For this exercise, the electron affinity and ionisation energy of 12 single layers that contain sulfur were calculated with RPBE, using GPAW, and collected in the table below. All crystal structures had been relaxed beforehand with PBEsol.

| crystal | electron affinity (eV) | ionisation energy (eV) |
|---|---|---|
| Sn4SeS3 | 3.10 | 4.2 |
| Mo2TeS3 | 3.71 | 5.3 |
| Mo2SeS3 | 3.91 | 5.6 |
| PtSnS4 | 4.70 | 6.0 |
| SnSeS | 4.99 | 6.0 |
| ZrSeS | 5.08 | 5.8 |
| ZrPtSn2S8 | 5.22 | 6.4 |
| Hf2SnS6 | 5.28 | 6.5 |
| Hf2TiS6 | 5.43 | 6.0 |
| TiSn2S6 | 5.64 | 6.3 |
| ZrMoS4 | 6.07 | 6.1 |
| ZrSnS4 | 6.15 | 6.4 |

On the whole, the electron affinity was larger where the ionisation energy was higher. For Hf2SnS6 compared with ZrMoS4, the tendency was reversed. The ionisation energy was 6.5 eV against 6.1 eV, while the electron affinity was 5.28 eV against 6.07 eV, so Hf2SnS6 had the higher ionisation energy and still the smaller electron affinity.